**Screening results: minimum optical phonon frequency, Poisson's ratio and elastic constant C13 for crystals of two elements**

For this screening we calculated the minimum optical phonon frequency, Poisson's ratio and elastic constant C13 of 8 crystals of two elements using PET-MAD-S 1.6 as implemented in UPET 0.3.1, and the results are collected in the table.

```
crystal         min. optical phonon at Γ (cm⁻¹)  Poisson's ratio  C13 (GPa)
WGe2 (I4/mmm)                               168            0.182       81.8
Al2O3 (R-3c)                                303            0.230      106.2
NbBi (I4_1md)                                94            0.277       79.2
ReW7 (P-4m2)                                 96            0.284      121.0
InAg5 (R32)                                  64            0.344       49.9
LiAu4 (R-3m)                                 25            0.395       71.6
Nb7Mo (I4/mmm)                               99            0.417       91.7
TiNb3 (P4/mmm)                              108            0.446      103.0
```

As a rule, though not without exceptions, a crystal with a higher minimum optical phonon frequency in this table also has a higher elastic constant C13. Compare WGe2 with ReW7: the minimum optical phonon frequency is higher for WGe2 (168 cm⁻¹ against 96 cm⁻¹), while the elastic constant C13 is lower (81.8 GPa against 121.0 GPa). Al2O3 stands out with the highest minimum optical phonon frequency in the table (303 cm⁻¹), and LiAu4 has the lowest minimum optical phonon frequency (25 cm⁻¹).